### Computed effective electron mass, mean nearest-neighbour distance, density and minimum direct gap across crystals of three elements

Using SIESTA and LDA, we calculated the effective electron mass, mean nearest-neighbour distance, density and minimum direct gap of 10 crystals of three elements, and the table that follows lists them for each crystal.

| crystal | electron mass (mₑ) | mean nearest-neighbour distance (Å) | density (g/cm³) | minimum direct gap (eV) |
|---|---|---|---|---|
| InBN2 (R3m) | 0.2 | 1.70 | 6.229 | 1.065 |
| Li8PtO6 (R-3) | 3.1 | 1.89 | 4.712 | 2.221 |
| NbInO4 (Cmmm) | 0.6 | 1.99 | 6.190 | 1.925 |
| GaIn3O6 (R3) | 0.2 | 2.04 | 7.219 | 1.494 |
| Sr2ZnN2 (I4/mmm) | 0.3 | 2.09 | 4.978 | 0.716 |
| AlIn4P5 (R3m) | 0.1 | 2.48 | 4.421 | 1.018 |
| Mg3SbH3 (Pm-3m) | 0.2 | 2.59 | 2.361 | 1.413 |
| RbBiS2 (R-3m) | 0.2 | 2.94 | 5.404 | 1.624 |
| KIn2Cl3 (Immm) | 0.5 | 3.05 | 3.560 | 1.911 |
| KMgSb (P4/nmm) | 0.3 | 3.10 | 3.442 | 1.342 |

The density is highest for GaIn3O6, at 7.219 g/cm³, and lowest for Mg3SbH3, at 2.361 g/cm³. As a rule, though not without exceptions, the crystals whose density is higher are those whose mean nearest-neighbour distance is smaller. You can see an exception in GaIn3O6 and Li8PtO6: GaIn3O6 has the higher density of the two, 7.219 g/cm³ compared with 4.712 g/cm³, and still its mean nearest-neighbour distance (2.04 Å) is larger than that of Li8PtO6 (1.89 Å).